### Defect formation energy and maximum shift of a host atom of iridium vacancies

For each of 17 iridium vacancies, the table gives defect formation energy and maximum shift of a host atom. These are MACE-MPA-0 results obtained with MACE 0.3.16.

| crystal | crystal structure | defect | defect formation energy (eV) | max. shift of a host atom (Å) |
|---|---|---|---|---|
| KIr4O8 | I4/m | Ir vacancy, cell of 25 atoms | 1.16 | 0.814 |
| SrIrO3 | Cmcm | Ir vacancy, cell of 29 atoms | 1.53 | 0.599 |
| BaIr2O6 | P-31m | Ir vacancy, cell of 26 atoms | 3.53 | 0.410 |
| Al3Cu3Ir2 | P3m1 | Ir vacancy (next to 4 Al and 7 Cu), cell of 31 atoms | 1.29 | 0.319 |
| Ir2Pb2O7 | Fd-3m | Ir vacancy, cell of 43 atoms | 3.44 | 0.272 |
| TiIrO4 | Cmmm | Ir vacancy, cell of 23 atoms | 2.11 | 0.271 |
| IrRuO4 | P-42_1m | Ir vacancy, cell of 23 atoms | 2.46 | 0.236 |
| TiIr3O8 | P2/m | Ir vacancy (site 1 of 2), cell of 23 atoms | 2.32 | 0.215 |
| RhIr3O8 | P2/m | Ir vacancy (site 1 of 2), cell of 23 atoms | 3.34 | 0.185 |
| IrO2 | rutile | Ir vacancy, cell of 23 atoms | -0.01 | 0.147 |
| Al4CuIrRu2 | Pmmm | Ir vacancy, cell of 31 atoms | 1.82 | 0.116 |
| TiAlIr2 | P4/mmm | Ir vacancy, cell of 31 atoms | 2.15 | 0.111 |
| VIr | P4/mmm | Ir vacancy, +0.75% biaxial strain in the (001) plane, cell of 31 atoms | 3.14 | 0.089 |
| HfIr3 | Cu3Au type | Ir vacancy, cell of 31 atoms | 1.69 | 0.081 |
| IrRe3 | I4/mmm | Ir vacancy, cell of 31 atoms | 3.18 | 0.042 |
| Ir2P | antifluorite | Ir vacancy, cell of 23 atoms | 0.36 | 0.039 |
| IrRu5 | R32 | Ir vacancy, cell of 23 atoms | 3.05 | 0.034 |

Maximum shift of a host atom ranges from 0.034 Å for the Ir vacancy in IrRu5 to 0.814 Å for the Ir vacancy in KIr4O8. The data show no clear dependence of defect formation energy on maximum shift of a host atom. Crystals that contain oxygen (9 of them) average 0.350 Å in maximum shift of a host atom. The remaining crystals average 0.104 Å. Defect energies are for neutral defects, with atoms exchanged with the pure elements.